# Densities of crystals that contain oxygen

For 9 crystals that contain oxygen, the densities were calculated with PBE using VASP 6.6.1, and the results are given below. No calculation is needed for the mean atomic mass, which follows from the formula.

| crystal | mean atomic mass (u) | density (g/cm³) |
|---|---|---|
| ZrSi2O6 (C222) | 27 | 2.6 |
| BaH4Br2O2 (C2/c) | 37 | 3.7 |
| AlBiO4 (P6/mmm) | 50 | 5.5 |
| Tb2GeO (I-4m2) | 102 | 7.5 |
| Rh2O (P6_3/mmc) | 74 | 10.3 |
| BaO (P6_3/mmc) | 77 | 4.9 |
| Dy2Be3O (P-62m) | 61 | 6.6 |
| InO2 (P4/mmm) | 49 | 3.4 |
| MgO (C2/m) | 20 | 3.5 |

The mean atomic mass and the density tend to rise together: a higher mean atomic mass usually goes with a higher density. BaO and Dy2Be3O go against this tendency. The mean atomic mass of BaO is higher (77 u against 61 u), yet its density is lower: 4.9 g/cm³ against 6.6 g/cm³. The volume per atom of BaO is 25.78 Å³, against 15.52 Å³ for Dy2Be3O. This explains why BaO is the less dense crystal despite its heavier atoms, since density is mean atomic mass over volume per atom. Rh2O has the highest density, 10.3 g/cm³, while ZrSi2O6 has the lowest, 2.6 g/cm³.